## Density and lattice parameter b of crystals of space group P2 that contain oxygen

For 21 crystals of space group P2 that contain oxygen, we calculated density and lattice parameter b with PET-OMat-S in UPET. The results are in the table.

```
crystal	density (g/cm³)	b (Å)
LuScTa2O8	8.0	5.7666
HfSn3O8	7.4	5.8125
Hf2WGeO8	7.2	5.6963
ScTa2AlO8	7.0	5.6489
YScTa2O8	6.9	5.7679
ZrHf2GeO8	6.7	5.5634
Hf2TiGeO8	6.6	5.4761
Hf2TiSiO8	6.4	5.4234
ZrSn3O8	6.4	5.8125
SiSn3O8	6.4	5.6585
HfV2WO8	6.3	5.5780
TiSn3O8	6.2	5.7781
YScTaNbO8	5.9	5.7827
ZnCdMo2O8	5.6	5.9595
Cu4SeSO2	5.6	4.5573
HfTi2SnO8	5.5	5.5052
MgCdMo2O8	5.2	5.8824
HfTiV2O8	5.2	5.4533
HfSiO4	4.4	5.7937
SnSiO4	4.0	5.3520
ZrSiGeO6	2.9	6.1670
```

Of all crystals here, ZrSiGeO6 has the largest lattice parameter b (6.1670 Å) and Cu4SeSO2 the smallest lattice parameter b (4.5573 Å). We see no clear link between the density and the lattice parameter b here. The density of Cu4SeSO2 is 5.6 g/cm³, close to the 5.5 g/cm³ of HfTi2SnO8. Yet the lattice parameter b is 4.5573 Å for Cu4SeSO2 and 5.5052 Å for HfTi2SnO8.